This table holds the Poisson's ratio and estimated Vickers hardness of 13 crystals that contain arsenic, calculated with PET-MAD-S 1.6 in UPET. Unlike the other columns, the mean atomic mass follows directly from the formula.

```
crystal	structure	mean atomic mass (u)	Poisson's ratio	estimated Vickers hardness (GPa)
GaIn2Sb2As	Pm	102.97	0.2850	3.6
Al2In3Sb3As2	Imm2	91.35	0.2865	3.9
Ga2In2Sb2AsP	Cm	89.81	0.2798	4.1
AlGa2Sb2As	C222_1	80.81	0.2523	4.9
Al4Sb2AsP	P3m1	57.17	0.2675	5.1
AlGa7Sb4As4	P3m1	81.36	0.2470	5.1
Al5InSbAs5	Pm	62.18	0.2646	5.2
Ga4Sb2AsP	P3m1	78.54	0.2460	5.4
AlGa3SbAs3	Pmm2	72.83	0.2421	5.8
GaInAsN	Pm	68.37	0.3051	6.0
Al2Ga4AsP5	Pmm2	46.89	0.2439	7.1
GaBSbAs	Pmm2	69.30	0.2183	8.2
AlB2As3	I-4m2	45.56	0.1899	11.7
```

As a rule in this table, a higher Poisson's ratio goes together with a lower estimated Vickers hardness. I note GaInAsN against AlGa2Sb2As as an exception: the Poisson's ratio is 0.3051 vs. 0.2523, so the Poisson's ratio of GaInAsN is higher, while its estimated Vickers hardness, 6.0 GPa, is higher than the 4.9 GPa I get for AlGa2Sb2As. Among the entries, 5 crystals contain indium. Their mean Poisson's ratio is 0.2842, while the others average 0.2384. Whether every crystal here can actually be made is not something these calculations show. Some are only known on paper.